Here are the calculated substitution energy, distance to the site's neighbours, maximum atomic spin moment and maximum gap near the Fermi level for 9 cadmium-doped crystals that contain oxygen, obtained with PBEsol in the unnamed plane-wave code.

| crystal | crystal structure | defect | substitution energy (eV) | mean distance to neighbours (Å) | max. spin moment of an atom (μB) | max. gap near the Fermi level (eV) |
|---|---|---|---|---|---|---|
| SiO2 | P3_221 | Cd-doped, cell of 54 atoms | 10.8 | 2.0431 | 0.297 | 4.8 |
| Y2O3 | P-3m1 | Cd-doped, cell of 45 atoms | 8.2 | 2.5145 | 0.104 | 3.8 |
| La2O3 | P-3m1 | Cd-doped, cell of 45 atoms | 7.8 | 2.6332 | 0.134 | 3.5 |
| YGaO3 | Pnma | Cd-doped, cell of 40 atoms | 4.4 | 2.1640 | 0.174 | 3.4 |
| TaNbAl2O8 | Cm | Cd-doped, cell of 36 atoms | 7.6 | 2.1571 | 0.279 | 3.1 |
| AlAsN2O | Cc | Cd-doped, cell of 30 atoms | 6.1 | 2.1395 | 0.192 | 2.7 |
| AlGa2InO6 | R3 | Cd-doped, cell of 40 atoms | 7.1 | 2.1898 | 0.122 | 2.0 |
| ScGaCu2O4 | P-3m1 | Cd-doped, cell of 32 atoms | 2.6 | 2.2335 | 0.093 | 1.3 |
| SnO2 | Pbcn | Cd-doped, cell of 24 atoms | 5.6 | 2.1759 | 0.249 | 1.0 |

Cd-doped La2O3 has the largest distance to the site's neighbours in the table (2.6332 Å). The smallest distance to the site's neighbours belongs to Cd-doped SiO2 (2.0431 Å). There is a tendency for the maximum atomic spin moment to be smaller in crystals whose distance to the site's neighbours is larger. An exception is Cd-doped La2O3: its distance to the site's neighbours is larger than that of Cd-doped ScGaCu2O4 (2.6332 Å against 2.2335 Å), yet its maximum atomic spin moment is larger (0.134 μB against 0.093 μB). For Cd-doped YGaO3 and Cd-doped TaNbAl2O8, the distance to the site's neighbours hardly differs (2.1640 Å, 2.1571 Å), while the maximum atomic spin moment does (0.174 μB, 0.279 μB). Defect energies are for neutral defects, with atoms exchanged with the pure elements.